Calculated values of minimum direct gap, minimum optical phonon frequency and maximum zone-centre phonon frequency without LO shift are reported here for 10 crystals that contain oxygen. They were obtained with VASP 6.6.1 at the SOGGA level.

```json
[
  {"crystal": "MgTiO3 (R-3)", "minimum direct gap (eV)": 3.624, "min. optical phonon at Γ (cm⁻¹)": 223.64, "max. phonon at Γ, no LO shift (cm⁻¹)": 703},
  {"crystal": "GeO2 (rutile)", "minimum direct gap (eV)": 1.647, "min. optical phonon at Γ (cm⁻¹)": 149.16, "max. phonon at Γ, no LO shift (cm⁻¹)": 822},
  {"crystal": "SrTiO3 (R-3)", "minimum direct gap (eV)": 3.725, "min. optical phonon at Γ (cm⁻¹)": 135.22, "max. phonon at Γ, no LO shift (cm⁻¹)": 690},
  {"crystal": "LaScO3 (P-6m2)", "minimum direct gap (eV)": 1.902, "min. optical phonon at Γ (cm⁻¹)": 112.71, "max. phonon at Γ, no LO shift (cm⁻¹)": 650},
  {"crystal": "LaLuO3 (P-6m2)", "minimum direct gap (eV)": 1.975, "min. optical phonon at Γ (cm⁻¹)": 84.78, "max. phonon at Γ, no LO shift (cm⁻¹)": 626},
  {"crystal": "MgCdO2 (P4/nmm)", "minimum direct gap (eV)": 1.460, "min. optical phonon at Γ (cm⁻¹)": 80.44, "max. phonon at Γ, no LO shift (cm⁻¹)": 555},
  {"crystal": "LiNbO2 (P6_3/mmc)", "minimum direct gap (eV)": 1.675, "min. optical phonon at Γ (cm⁻¹)": 73.05, "max. phonon at Γ, no LO shift (cm⁻¹)": 708},
  {"crystal": "TaAgO3 (cubic perovskite)", "minimum direct gap (eV)": 2.132, "min. optical phonon at Γ (cm⁻¹)": 41.50, "max. phonon at Γ, no LO shift (cm⁻¹)": 569},
  {"crystal": "RbTaO3 (cubic perovskite)", "minimum direct gap (eV)": 2.457, "min. optical phonon at Γ (cm⁻¹)": -60.28, "max. phonon at Γ, no LO shift (cm⁻¹)": 490},
  {"crystal": "BaTiO3 (P4mm)", "minimum direct gap (eV)": 2.129, "min. optical phonon at Γ (cm⁻¹)": -106.10, "max. phonon at Γ, no LO shift (cm⁻¹)": 504}
]
```

- Crystals with a higher maximum zone-centre phonon frequency without LO shift generally also have a higher minimum optical phonon frequency, although the trend is not without exceptions.
- LiNbO2 and LaScO3 depart from this trend: LiNbO2 has the higher maximum zone-centre phonon frequency without LO shift (708 cm⁻¹ against 650 cm⁻¹), yet its minimum optical phonon frequency is lower (73.05 cm⁻¹ against 112.71 cm⁻¹).
- The values of maximum zone-centre phonon frequency without LO shift span the interval between 490 cm⁻¹, for RbTaO3, and 822 cm⁻¹, for GeO2.
- With a maximum zone-centre phonon frequency without LO shift of 703 cm⁻¹ for MgTiO3 and 708 cm⁻¹ for LiNbO2, the two crystals are almost equal in this respect, but the minimum optical phonon frequency is 223.64 cm⁻¹ for MgTiO3 and 73.05 cm⁻¹ for LiNbO2.

In the phonon frequencies tabulated below, a negative entry stands for an imaginary frequency. Such a mode means that the structure is unstable in this form.